Calculations with PBE in Quantum ESPRESSO 7.5 gave the Young's modulus and effective electron mass shown here for 7 crystals that contain nickel.

| crystal | structure | Young's modulus (GPa) | electron mass (mₑ) |
|---|---|---|---|
| ZrNiGe | half-Heusler | 199.3 | 0.682 |
| Na2NiF6 | Fm-3m | 33.6 | 1.929 |
| KNiF3 | cubic perovskite | 98.7 | 2.263 |
| HfNiSi | half-Heusler | 216.7 | 0.635 |
| TiNiGe | half-Heusler | 209.5 | 0.930 |
| TiNiSi | half-Heusler | 233.7 | 0.911 |
| MgNiF4 | Cmmm | 114.3 | 2.224 |

A larger effective electron mass mostly goes with a lower Young's modulus in this set. The tendency does not hold in every case. Compare KNiF3 and Na2NiF6: the former has the larger effective electron mass (2.263 mₑ against 1.929 mₑ), but its Young's modulus is higher (98.7 GPa against 33.6 GPa).

The highest Young's modulus in the table belongs to TiNiSi (233.7 GPa), the lowest Young's modulus to Na2NiF6 (33.6 GPa). The 3 crystals that contain fluorine have a mean Young's modulus of 82.2 GPa, the remaining ones a mean of 214.8 GPa.